**Crystals of space group P2_1/c: minimum direct gaps**

Here are 7 crystals of space group P2_1/c with their minimum direct gaps. The values come from HSE06 calculations run in VASP 6.6.1. The geometries used here were relaxed with PBE first. The mean atomic mass column isn't a calculated result. It follows directly from the formula.

```
crystal   minimum direct gap (eV)  mean atomic mass (u)
ZnSiN2                       4.59                    30
Na3ScCl6                     5.68                    33
K3GaS3                       3.84                    40
K3GaSe3                      3.14                    61
HfO2                         5.65                    70
NaSb                         1.06                    72
K3GaTe3                      2.55                    81
```

The minimum direct gap runs from 1.06 eV for NaSb up to 5.68 eV for Na3ScCl6. There is a rough inverse trend. A higher mean atomic mass usually comes with a smaller minimum direct gap. This does not hold for HfO2 and K3GaS3, though: the mean atomic mass of HfO2 is higher (70 u compared with 40 u), yet its minimum direct gap is larger than that of K3GaS3 (5.65 eV compared with 3.84 eV). With only one element changing down its group, the minimum direct gap goes down step by step: K3GaS3 3.84 eV, K3GaSe3 3.14 eV, K3GaTe3 2.55 eV.